**Calculated densities of states near the Fermi level for crystals that contain ruthenium**

Below are calculated densities of states near the Fermi level for 12 crystals that contain ruthenium. Method: PBE, program: FLEUR. The geometries used here were relaxed with LDA first. The mean atomic mass is simply taken from each formula and isn't part of the calculated results.

| crystal | DOS within 0.2 eV of the Fermi level (states/eV per atom) | mean atomic mass (u) |
|---|---|---|
| Ni2Pt3Ru5 (P2/m) | 1.35 | 120.80 |
| RhRu3N (Pm-3m) | 0.97 | 84.03 |
| AlRu (P2_13) | 0.74 | 64.03 |
| TaRuO4 (Cmmm) | 0.61 | 57.67 |
| Ru2PS (Pmm2) | 0.57 | 66.29 |
| Ru2AsS (Pmm2) | 0.50 | 77.28 |
| Al2Ru (antifluorite) | 0.40 | 51.68 |
| TiRuPb2O6 (P4/mmm) | 0.37 | 65.93 |
| Co2RuSi6 (P-3m1) | 0.33 | 43.05 |
| CoNiRuSi6 (Imm2) | 0.33 | 43.02 |
| RuWSi4 (C2/m) | 0.33 | 66.21 |
| Al4CuRu (Cmmm) | 0.31 | 45.42 |

Of all the crystals here, Al4CuRu has the lowest density of states near the Fermi level, 0.31 states/eV per atom, and Ni2Pt3Ru5 the highest, 1.35 states/eV per atom. Crystals with a higher mean atomic mass mostly have a higher density of states near the Fermi level as well, though not in every case. Ru2AsS and AlRu go against this. Ru2AsS has the higher mean atomic mass of the two (77.28 u against 64.03 u), yet its density of states near the Fermi level is lower: 0.50 states/eV per atom against 0.74 states/eV per atom. Averaged over the 3 crystals that contain silicon, the density of states near the Fermi level is 0.33 states/eV per atom. For the rest it is 0.65 states/eV per atom.